We report here the lattice parameter c, formation energy and lattice parameter b of 7 crystals of space group Pmn2_1 that contain germanium, each calculated with PBE in SIESTA.

| crystal | c (Å) | formation energy (eV/atom) | b (Å) |
|---|---|---|---|
| NiIrGe2 | 6.1253 | −0.275 | 5.4323 |
| PdRuGe2 | 6.6684 | −0.301 | 5.8416 |
| CoPdSiGe | 6.1982 | −0.329 | 5.5894 |
| PdPtSiGe | 6.1997 | −0.510 | 5.8060 |
| PdPtGe2 | 6.2619 | −0.438 | 5.8571 |
| NiPdGe2 | 6.1334 | −0.294 | 5.7053 |
| CoNiGe2 | 5.9722 | −0.213 | 5.4318 |

Across the table, lattice parameter b and formation energy broadly move in opposite directions. One departure from this trend involves PdRuGe2 and CoPdSiGe: although the lattice parameter b of PdRuGe2 is larger (5.8416 Å versus 5.5894 Å), its formation energy, −0.301 eV/atom, is higher than that of CoPdSiGe, −0.329 eV/atom.

Of the crystals in the table, 3 contain nickel. Their mean formation energy is −0.261 eV/atom, whereas that of the others is −0.395 eV/atom. For PdRuGe2 and PdPtGe2, the lattice parameter b is nearly identical (5.8416 Å, 5.8571 Å), while the formation energy differs clearly (−0.301 eV/atom, −0.438 eV/atom). Of all entries, CoNiGe2 has the highest formation energy (−0.213 eV/atom) and PdPtSiGe the lowest (−0.510 eV/atom).